### Calculated density of states near the Fermi level and maximum atomic spin moment for single layers

For 9 single layers, I give the density of states near the Fermi level and maximum atomic spin moment below. These are calculated values, obtained with LDA as implemented in SIESTA.

```
crystal    DOS within 0.2 eV of the Fermi level (states/eV per atom)  max. spin moment of an atom (μB)
VSn2Se3S3                                                        0.3                               0.4
HfVSe4                                                           0.5                               1.2
NbCrTe4                                                          0.5                               2.6
VSnS4                                                            0.5                               0.2
HfVTe4                                                           0.6                               1.5
HfVS4                                                            0.6                               0.6
V2TeSeS2                                                         0.7                               0.6
MnPTe3                                                           0.9                               1.7
NiSe                                                             1.4                               0.5
```

The largest maximum atomic spin moment in the table belongs to NbCrTe4, at 2.6 μB, and the smallest to VSnS4, at 0.2 μB. I find no clear link between the maximum atomic spin moment and the density of states near the Fermi level for these crystals. For the 4 entries that contain sulfur, the mean maximum atomic spin moment comes to 0.5 μB. For the others it is 1.5 μB.